# Calculated band gap and effective electron mass for crystals of space group Cm

I calculated the band gap and effective electron mass of 12 crystals of space group Cm with revPBE in GPAW 26.7.0, and the results are in the table below. I should mention that the geometries were relaxed with PBE before these calculations were done. The mean atomic mass needs no calculation of this kind, since it follows from the formula of each crystal.

```json
[
  {"crystal": "Ca4LiGaAs4", "mean atomic mass (u)": 54, "band gap (eV)": 0.30, "electron mass (mₑ)": 0.141},
  {"crystal": "Al3GaB2As6", "mean atomic mass (u)": 52, "band gap (eV)": 0.43, "electron mass (mₑ)": 0.221},
  {"crystal": "Cs4Te5Se", "mean atomic mass (u)": 125, "band gap (eV)": 0.53, "electron mass (mₑ)": 0.443},
  {"crystal": "Ge3TeSeS", "mean atomic mass (u)": 76, "band gap (eV)": 0.59, "electron mass (mₑ)": 0.204},
  {"crystal": "Sc2GeSnTe5", "mean atomic mass (u)": 102, "band gap (eV)": 0.61, "electron mass (mₑ)": 1.156},
  {"crystal": "Sc2Sn2Te5", "mean atomic mass (u)": 107, "band gap (eV)": 0.66, "electron mass (mₑ)": 1.406},
  {"crystal": "YAlIn2N4", "mean atomic mass (u)": 50, "band gap (eV)": 0.70, "electron mass (mₑ)": 0.148},
  {"crystal": "AlGaIn2N4", "mean atomic mass (u)": 48, "band gap (eV)": 0.77, "electron mass (mₑ)": 0.108},
  {"crystal": "Cs4TeSe5", "mean atomic mass (u)": 105, "band gap (eV)": 0.84, "electron mass (mₑ)": 0.554},
  {"crystal": "Al4Sb2AsP", "mean atomic mass (u)": 57, "band gap (eV)": 1.01, "electron mass (mₑ)": 0.366},
  {"crystal": "AlGaIn3P5", "mean atomic mass (u)": 60, "band gap (eV)": 1.03, "electron mass (mₑ)": 0.093},
  {"crystal": "Al2SbAs", "mean atomic mass (u)": 63, "band gap (eV)": 1.10, "electron mass (mₑ)": 0.326}
]
```

As a rule, a larger effective electron mass goes with a higher mean atomic mass in this table, with some exceptions. Compare Al3GaB2As6 and AlGaIn3P5: the effective electron mass is larger for Al3GaB2As6 (0.221 mₑ, against 0.093 mₑ), but the mean atomic mass is lower (52 u, against 60 u).

Taking the 5 crystals that contain tellurium on their own, their effective electron mass averages 0.753 mₑ, against 0.200 mₑ for the rest. The smallest effective electron mass belongs to AlGaIn3P5, at 0.093 mₑ. The largest belongs to Sc2Sn2Te5, at 1.406 mₑ.